## Table of densities of states near the Fermi level for crystals that contain nitrogen

This table collects calculated densities of states near the Fermi level for 12 crystals that contain nitrogen. The method throughout is MS2, and the program is GPAW 26.7.0. Before these calculations, the structures had been relaxed with another method, PBE. The mean atomic mass listed here follows from the formula alone and is not an output of the calculations.

```
crystal	mean atomic mass (u)	DOS within 0.2 eV of the Fermi level (states/eV per atom)
VN (rock salt)	32.47	0.816
Ga2PN (P3m1)	46.11	0.069
ZrN (rock salt)	52.62	0.332
ZrTaCN (R3m)	74.55	0.299
Hf2TiCN2 (P-3m1)	74.15	0.334
AlGa2SbN2 (P3m1)	52.70	0.180
HfTi2CN2 (P-3m1)	52.37	0.325
HfN (NiAs type)	96.25	0.257
TaNbCN (P3m1)	74.97	0.404
HfN (rock salt)	96.25	0.306
WBrN (Cmmm)	92.58	0.652
AlB2P2N (P3m1)	20.76	0.247
```

Of the crystals listed, VN has the highest density of states near the Fermi level, at 0.816 states/eV per atom, and Ga2PN has the lowest density of states near the Fermi level, at 0.069 states/eV per atom. For these crystals the mean atomic mass and the density of states near the Fermi level appear unrelated, at least in any way that is clear from the table.